For 10 crystals of space group Im-3m we calculated the bulk modulus, formation energy and Poisson's ratio with PET-OMat-S, running UPET 0.3.1, and the results are summarised below.

| crystal | bulk modulus (GPa) | formation energy (eV/atom) | Poisson's ratio |
|---|---|---|---|
| CoW7 | 274 | 0.115 | 0.306 |
| Ti4Ir7Ge6 | 195 | −0.584 | 0.309 |
| Zr4Ni7Ge6 | 154 | −0.626 | 0.326 |
| Al3InNi4 | 148 | −0.447 | 0.319 |
| MnNi4Ge3 | 142 | −0.150 | 0.396 |
| Mn7Co | 129 | 0.053 | 0.380 |
| Zn4Ni | 69 | −0.064 | 0.277 |
| Cd7Pd3 | 61 | −0.202 | 0.452 |
| Li3GdAg4 | 42 | −0.142 | 0.336 |
| Li4Pt | 33 | −0.218 | 0.306 |

The bulk modulus and the formation energy do not appear to be related here in any clear way. At the top end, CoW7 reaches a formation energy of 0.115 eV/atom, and at the bottom end Zr4Ni7Ge6 has −0.626 eV/atom. The 3 crystals that contain germanium have a mean formation energy of −0.453 eV/atom, against −0.129 eV/atom for the rest.